This page collects the calculated maximum instantaneous d-shell moment and maximum lasting d-shell moment of 15 crystals of three elements, obtained with PBEsol+DMFT in w2dynamics 1.1.5 on the bands of Quantum ESPRESSO 7.5. All crystal structures had been relaxed with another method, r2SCAN, before these runs. The DMFT results are for the paramagnetic state at 600 K. The mean atomic mass follows from the formula alone and was not calculated.

| crystal | mean atomic mass (u) | max. instantaneous moment of a d shell (μB) | max. lasting moment of a d shell (μB) |
|---|---|---|---|
| HfRhSb (half-Heusler) | 134 | 1.17 | 0.02 |
| AgPtMo2 (Pmm2) | 124 | 1.78 | 0.13 |
| HfRhP (half-Heusler) | 104 | 1.19 | 0.03 |
| Nb6InSn (Pm-3) | 99 | 1.75 | 0.20 |
| AlGaRh2 (Heusler) | 76 | 1.14 | 0.04 |
| ZrRu2Si2 (I4/mmm) | 70 | 1.42 | 0.02 |
| TiCo2Ge (Heusler) | 60 | 1.44 | 0.49 |
| Cr3W2N5 (P-6m2) | 59 | 2.54 | 1.73 |
| Ta2NiO6 (Cmmm) | 57 | 1.90 | 1.86 |
| MnAlCo2 (P4/mmm) | 50 | 3.49 | 3.27 |
| BaRu2O6 (P-31m) | 48 | 1.83 | 0.74 |
| TaV3B4 (Cm) | 47 | 1.78 | 0.07 |
| Al3GaFe2 (C2) | 44 | 1.69 | 0.06 |
| Sr3V2O7 (I4/mmm) | 40 | 1.57 | 0.45 |
| SrFeO3 (cubic perovskite) | 38 | 3.87 | 3.70 |

Mean maximum lasting d-shell moment: 1.69 μB for the 4 crystals that contain oxygen, 0.55 μB for the others. In most cases, a crystal with a larger maximum lasting d-shell moment also has a larger maximum instantaneous d-shell moment. One exception is TiCo2Ge compared with TaV3B4: a larger maximum lasting d-shell moment (0.49 μB against 0.07 μB), but a smaller maximum instantaneous d-shell moment (1.44 μB against 1.78 μB).